The band gaps given here for 11 crystals that contain calcium came from r2SCAN calculations run in VASP. The crystal structures had been relaxed with PBEsol before these calculations. Mean atomic masses were taken from the formulas, not from the calculations.

| crystal | structure | mean atomic mass (u) | band gap (eV) |
|---|---|---|---|
| CaHgAs | P6_3/mmc | 105.2 | 0.000 |
| CaFePb2O4 | Pmmm | 71.8 | 0.000 |
| BaCaHf2O6 | P4/mmm | 63.0 | 4.214 |
| Ca2CeWS6 | P4/mmm | 59.6 | 0.000 |
| SrCaTiPbO6 | I-4 | 47.9 | 2.199 |
| Ca2LaNbO6 | Fm-3m | 40.8 | 3.460 |
| CaMg14Ta | P-6m2 | 35.1 | 0.000 |
| CaZnO2 | Pmmn | 34.4 | 3.095 |
| Ca2SO | P4/mmm | 32.1 | 2.742 |
| Ca2CuO3 | Immm | 31.9 | 0.000 |
| CaLi4N2 | I4_1/amd | 13.7 | 1.842 |

No clear connection between the mean atomic mass and the band gap appeared in these data. The mean atomic mass was about the same for Ca2SO (32.1 u) and Ca2CuO3 (31.9 u), while the band gap was not: 2.742 eV for Ca2SO, 0.000 eV for Ca2CuO3. Of the crystals in the table, 7 contain oxygen. Their mean band gap was 2.244 eV, against 0.461 eV for the others. Some of the crystals listed here exist only on paper. The calculations did not establish whether each of them can be made.